### Crystals of space group P6_3/mmc: band gap and volume per atom

The table lists band gap and volume per atom for 8 crystals of space group P6_3/mmc, all computed with vdW-DF-C09 in SIESTA 5.4.2.

| crystal | band gap (eV) | volume per atom (Å³) |
|---|---|---|
| InCu2 | 0.000 | 14.87 |
| Ge | 0.000 | 23.69 |
| MoTe2 | 0.695 | 25.34 |
| LiInO2 | 1.756 | 13.89 |
| LiGaO2 | 2.574 | 11.08 |
| YAlO3 | 3.574 | 11.84 |
| LiAlO2 | 3.745 | 10.00 |
| C | 4.566 | 5.76 |

Crystals with a larger band gap mostly have a smaller volume per atom. MoTe2 breaks the pattern relative to InCu2, with a larger band gap (0.695 eV vs 0.000 eV) but a larger volume per atom (25.34 Å³ vs 14.87 Å³). Mean band gap: 2.912 eV for the 4 crystals that contain oxygen, 1.315 eV for the others. Going down the group (LiAlO2 3.745 eV, LiGaO2 2.574 eV, LiInO2 1.756 eV), the band gap falls at each step.